Below are 7 crystals of space group Fm-3m with their formation energy, Young's modulus and Debye temperature. The values come from calculations with PET-OMat-S, run in UPET.

```
crystal,formation energy (eV/atom),Young's modulus (GPa),elastic Debye temperature (K)
Ti3Mo,0.0010,7,85.0
SrLaNi2S6,-0.9108,34,201.4
La6In2CN,-0.6424,98,271.0
TaFe3,-0.1017,185,354.7
Fe8CN,0.0141,122,374.8
MnNi6Sn,-0.1171,197,420.2
MnFe3,0.0534,203,456.7
```

The Young's modulus ranges from 7 GPa for Ti3Mo to 203 GPa for MnFe3. The Debye temperature and the Young's modulus tend to rise together. A higher Debye temperature mostly goes with a higher Young's modulus.

The tendency does not hold for Fe8CN and TaFe3. The Debye temperature of Fe8CN is higher (374.8 K, against 354.7 K for TaFe3). Its Young's modulus is lower (122 GPa, against 185 GPa). Mean Young's modulus of the 3 crystals that contain iron: 170 GPa. Mean Young's modulus of the others: 84 GPa.